Crystals with the spinel structure: mean nearest-neighbour distance, minimum optical phonon frequency and density

In this section we turn to 6 crystals with the spinel structure, whose mean nearest-neighbour distance, minimum optical phonon frequency and density were calculated with LDA using CP2K and are set out in the table below.

```
crystal	mean nearest-neighbour distance (Å)	min. optical phonon at Γ (cm⁻¹)	density (g/cm³)
Co2NiTe4	2.4427	89.21	8.046
CaIn2O4	2.1916	87.13	5.646
CdAl2O4	1.9488	138.18	5.322
ZnAl2O4	1.9019	194.26	4.734
Ga2CdS4	2.4487	70.74	4.616
Al2CoO4	1.9001	198.29	4.586
```

Of the crystals listed, Ga2CdS4 has the largest mean nearest-neighbour distance, 2.4487 Å, and Al2CoO4 the smallest, at 1.9001 Å. The minimum optical phonon frequency broadly moves against the mean nearest-neighbour distance, so that crystals whose mean nearest-neighbour distance is larger tend to have a minimum optical phonon frequency that is lower. A departure from this tendency is seen for Co2NiTe4 and CaIn2O4. Of the two, Co2NiTe4 has the larger mean nearest-neighbour distance, 2.4427 Å compared with 2.1916 Å, whereas its minimum optical phonon frequency, 89.21 cm⁻¹, is higher than the 87.13 cm⁻¹ of CaIn2O4.